## Crystals that contain oxygen compared by band gaps

We calculated the band gaps for 16 crystals that contain oxygen with PBEsol in GPAW 26.7.0, and the results are listed below. Before these calculations, the crystal structures had been relaxed with a different method, PBE. Unlike the other columns, the mean atomic mass is not calculated from the crystal structure but from the formula alone.

```
crystal      structure  mean atomic mass (u)  band gap (eV)
ZrHfPb2O6       P4/mmm                    78          2.256
MoPb2O5           C2/m                    74          2.875
Ba3Ta2CdO9       P-3m1                    69          3.433
BaSr2Hf3O9        Cmmm                    66          3.561
Hf3SnO8          P-43m                    65          3.710
InCuO             Aem2                    65          0.000
NbAgWO6             R3                    53          1.871
Lu2ScAlO6        P-6m2                    52          2.829
AlIn3O6             R3                    47          1.499
LiTa2HO6            R3                    47          3.469
Li3SbTe4O12         P1                    42          2.380
Zr2GeO6           C222                    39          4.495
Ga2O3              R-3                    37          2.213
Zr3TiO8           Amm2                    37          2.743
NaNbO3             R3c                    33          2.783
LiAsO2            R-3m                    28          0.971
```

The largest band gap belongs to Zr2GeO6 (4.495 eV), and the smallest to InCuO (0.000 eV). For this set of crystals, there is no clear link between the mean atomic mass and the band gap. A similar mean atomic mass does not mean a similar band gap: BaSr2Hf3O9 and InCuO have 66 u and 65 u, but 3.561 eV and 0.000 eV.